**Band gaps for a set of crystals that contain oxygen**

This table gives calculated values of the band gaps for 11 crystals that contain oxygen. The calculations used PBE as implemented in CP2K 2026.2. The calculations start from structures that had already been relaxed with r2SCAN. Mean atomic masses are given for reference. They follow from the chemical formulas and are not results of the calculations.

| crystal | mean atomic mass (u) | band gap (eV) |
|---|---|---|
| ScTaO4 (Pc) | 48.3 | 3.01 |
| SiO2 (Pccn) | 20.0 | 5.70 |
| TaInO4 (P2/c) | 60.0 | 3.63 |
| La5ScO9 (Cm) | 58.9 | 3.78 |
| CrWO6 (P4/mmm) | 41.5 | 0.00 |
| KLaNb2O6 (P4/mmm) | 46.0 | 0.00 |
| SnO2 (P3_221) | 50.2 | 2.04 |
| CrW2MoO12 (I4/mmm) | 44.2 | 0.00 |
| NbPb2BiO6 (Amm2) | 81.2 | 1.73 |
| Na2TaNbO6 (Pmm2) | 41.6 | 2.17 |
| SrZr2PbO6 (P4/mmm) | 57.3 | 3.18 |

Knowing the band gap of a crystal in this table says little about its mean atomic mass.